# Crystals that contain caesium and their calculated effective hole mass, density, volume per atom and elastic constant C44

For 6 crystals that contain caesium, the effective hole mass, density, volume per atom and elastic constant C44 were obtained from PBE calculations in SIESTA 5.4.2 and are collected in the following table.

```
crystal      structure  hole mass (mₑ)  density (g/cm³)  volume per atom (Å³)  C44 (GPa)
CsGaF4           I-4m2           5.545             3.60                  21.4          5
Cs4InTl3I8       P-3m1           1.905             4.56                  51.7          8
Cs4In3TlI8       P-3m1           1.557             4.23                  51.5          8
Cs3Rb2I3Br2     I4/mmm           1.152             3.66                  50.3          4
Cs5ICl4         P4/mmm           1.099             3.48                  44.6          3
CsAu3O2          P-3m1           0.600             7.80                  26.8          4
```

Crystals with a higher elastic constant C44 tend to have a larger effective hole mass as well. This tendency does not hold for Cs4In3TlI8 and CsGaF4. Although Cs4In3TlI8 has the higher elastic constant C44 of the two (8 GPa against 5 GPa), its effective hole mass, 1.557 mₑ, is smaller than that of CsGaF4, 5.545 mₑ. With PBE, the calculated volumes typically exceed the measured ones by a small amount, which leads to slightly underestimated densities.